Computed refractive index at 589 nm with excitons and energy of the first bright exciton for crystals that contain oxygen

This memo covers 9 crystals that contain oxygen. Their refractive index at 589 nm with excitons and energy of the first bright exciton come from HSE06+BSE calculations run in VASP and are given in the table that follows. Before these calculations, all structures had been relaxed with PBEsol. The mean atomic mass is listed for reference only. It is taken from the formula and was not calculated.

```
crystal	refractive index at 589 nm, with excitons	first bright exciton (eV)	mean atomic mass (u)
Mg2GeO4 (I-42d)	1.7	4.4	26.46
ZrHfO4 (P2_1/m)	1.9	5.2	55.62
KTaO3 (R-3)	1.9	4.6	53.61
MgHfAl2O6 (R3)	2.0	6.2	35.28
HfTiO4 (P2_1/m)	2.0	4.1	48.39
MgTa2O6 (C2/m)	2.1	4.9	53.58
MgSc2HfO6 (R3)	2.1	5.5	38.87
MgNb2O6 (C2/m)	2.2	4.4	34.01
LiTaO3 (R3c)	2.2	4.9	47.18
```

The energy of the first bright exciton spans a range from 4.1 eV for HfTiO4 up to 6.2 eV for MgHfAl2O6. The mean atomic mass and the energy of the first bright exciton of these crystals do not follow each other in any clear way. The mean energy of the first bright exciton is 5.2 eV among the 4 crystals that contain hafnium and 4.6 eV among those that do not.